# Computed band gap and mean nearest-neighbour distance for sheets that contain bromine

The table lists the calculated band gap and mean nearest-neighbour distance of 9 sheets that contain bromine, obtained at the PBEsol level with Quantum ESPRESSO.

| crystal | band gap (eV) | mean nearest-neighbour distance (Å) |
|---|---|---|
| Hf2BrN2Cl | 2.2 | 2.339 |
| CoPtBr4 | 0.0 | 2.499 |
| LiBrO4 | 3.3 | 1.709 |
| MnCoBr4 | 0.0 | 2.566 |
| CoPdBr4 | 0.0 | 2.526 |
| CoNiBr4 | 0.0 | 2.506 |
| TiPBr | 0.0 | 2.467 |
| Hg2PBr | 0.0 | 2.551 |
| Cu2IBr | 1.5 | 2.488 |

- Among these crystals, MnCoBr4 had the largest mean nearest-neighbour distance, at 2.566 Å, and LiBrO4 the smallest, at 1.709 Å.
- Where the band gap was larger, the mean nearest-neighbour distance was usually smaller.
- Not every pair followed this tendency. Cu2IBr had the larger band gap (1.5 eV against 0.0 eV for TiPBr), yet its mean nearest-neighbour distance was larger: 2.488 Å against 2.467 Å.